For 8 crystals of space group I-43d, the density and lattice parameter a were calculated with PBE, using Quantum ESPRESSO 7.5, and the results are collected in the table.

\begin{tabular}{lrr}
\hline
crystal & density (g/cm³) & a (Å) \\
\hline
Sr4Bi3 & 6.106 & 10.21 \\
Si3Sb4 & 4.939 & 9.16 \\
Si3As4 & 4.196 & 8.47 \\
Si3P4 & 2.619 & 8.08 \\
Zr3N4 & 4.879 & 7.66 \\
Sn3N4 & 6.385 & 7.54 \\
Ge3N4 & 5.594 & 6.88 \\
Si3N4 & 3.406 & 6.49 \\
\hline
\end{tabular}

The density and the lattice parameter a show no clear relation in this table. The highest density in this set belongs to Sn3N4 (6.385 g/cm³) and the lowest to Si3P4 (2.619 g/cm³). For the 4 crystals that contain silicon, the density averages 3.790 g/cm³. The others average 5.741 g/cm³.